# Calculated work function and net spin moment per atom of films with (010) faces

The table that follows gathers 7 films with (010) faces together with their work function and net spin moment per atom. The values are not measured but calculated, with PBE as implemented in GPAW.

```
crystal,crystal structure,film,work function (eV),net moment per atom (μB)
CoPtSi2(010),–,"7 Å, Co at the surface",4.711,0.0
FeNiB2(010),Amm2,5.8 Å,4.691,0.3
FeCoB2(010),Amm2,5.7 Å,4.717,0.4
CrAs(010),Pnma,3.6 Å,5.070,1.3
Co9Cu(010),Amm2,18.8 Å,4.465,1.5
Fe3CoNi2(010),C2/m,5.4 Å,4.691,1.9
FeCo(010),P2_1/m,8.0 Å,4.821,2.3
```

The work function ranges from 4.465 eV for Co9Cu(010) to 5.070 eV for CrAs(010). I have looked for a pattern linking net spin moment per atom and work function in these data and found none that is clear.